For 9 films with (100) faces, the band gap and electron affinity given below were calculated with optB88-vdW in SIESTA 5.4.2. The crystal structures had been relaxed beforehand with PBE.

```
crystal        crystal structure    film  band gap (eV)  electron affinity (eV)
NbVO4(100)                  Imm2   4.0 Å          0.277                   4.008
Cd5TeSe4(100)              I-4m2   4.5 Å          1.786                   3.790
Si2CN4(100)                 Aea2  11.1 Å          3.680                   3.054
In2SbAs(100)               P-4m2  11.4 Å          0.378                   4.277
HfGeO4(100)                 Cmmm  13.1 Å          0.860                   7.188
SiGeO4(100)                 Cmmm   9.2 Å          2.087                   5.861
SrCaH4(100)               Pmn2_1   7.5 Å          3.297                   1.092
BaLaGaO4(100)               I4mm   4.0 Å          2.637                   1.623
HfO2(100)               P4_2/nmc   5.4 Å          2.667                   2.352
```

Among these crystals, the band gap is largest for Si2CN4(100) (3.680 eV) and smallest for NbVO4(100) (0.277 eV). Crystals with a larger electron affinity tend to have a smaller band gap. One departure from this trend concerns Si2CN4(100) and BaLaGaO4(100). Although the electron affinity of Si2CN4(100) is larger (3.054 eV versus 1.623 eV), its band gap is larger (3.680 eV versus 2.637 eV).